The table below lists the band gap and Young's modulus of 7 crystals that contain sulfur, all calculated with r2SCAN in GPAW 26.7.0.

```
crystal,band gap (eV),Young's modulus (GPa)
CsAlS2 (C2/c),4.10,21.61
CsGaS2 (C2/c),3.76,19.83
In2Cu2SeS3 (C2),0.28,69.37
PdPtS2 (I4_122),0.17,79.01
Sn4Se3S (Pm-3m),0.00,79.36
NbS (I4_1md),0.00,259.55
LuS (rock salt),0.00,134.81
```

A higher Young's modulus generally goes along with a smaller band gap in this set. Not every pair follows this pattern. Although CsAlS2 has a higher Young's modulus than CsGaS2, 21.61 GPa versus 19.83 GPa, its band gap of 4.10 eV is larger than that of CsGaS2, which is 3.76 eV.